### Results for crystals of three elements: volume per atom and density

For 14 crystals of three elements, the volume per atom and density were calculated with PBE using VASP. The results are given in the table below. Unlike the other columns, the mean atomic mass was derived from the chemical formula rather than from the calculations.

| crystal | volume per atom (Å³) | mean atomic mass (u) | density (g/cm³) |
|---|---|---|---|
| Ga3PN2 (P6/mmm) | 13.06 | 44.69 | 5.68 |
| In3B2As (P-6m2) | 21.11 | 73.50 | 5.78 |
| Zn2Si3N (P-3m1) | 13.19 | 38.17 | 4.80 |
| K2HfSe3 (P6/mmm) | 29.42 | 82.27 | 4.64 |
| Sr4TmSi (P-6m2) | 43.39 | 91.25 | 3.49 |
| CrPdN2 (R-3m) | 10.28 | 46.61 | 7.53 |
| CdZnS2 (I-42d) | 23.00 | 60.48 | 4.37 |
| ZrNbSe3 (P6/mmm) | 31.85 | 84.21 | 4.39 |
| ScSiS4 (P4/mmm) | 20.72 | 33.55 | 2.69 |
| SbTe2I (P6/mmm) | 41.04 | 125.97 | 5.10 |
| YAl3N4 (Cmmm) | 10.13 | 28.23 | 4.63 |
| LaY4F (F-43m) | 34.59 | 85.59 | 4.11 |
| NbMoTe4 (P-6m2) | 27.89 | 116.54 | 6.94 |
| MgCd3Se3 (P-6m2) | 35.13 | 85.49 | 4.04 |

With 43.39 Å³, Sr4TmSi showed the largest volume per atom of all entries. At the other end, the volume per atom of YAl3N4 was 10.13 Å³. The volume per atom tended to be larger where the mean atomic mass was higher, with some exceptions. Compared with ScSiS4, CrPdN2 had a higher mean atomic mass (46.61 u against 33.55 u) but a smaller volume per atom (10.28 Å³ against 20.72 Å³), contrary to the trend. Another exception concerned NbMoTe4 and MgCd3Se3. The mean atomic mass of NbMoTe4, 116.54 u, was higher than the 85.49 u of MgCd3Se3, whereas its volume per atom, 27.89 Å³, was smaller than the 35.13 Å³ found for MgCd3Se3. The 4 crystals that contain nitrogen had a mean volume per atom of 11.66 Å³, compared with 30.81 Å³ for the remainder.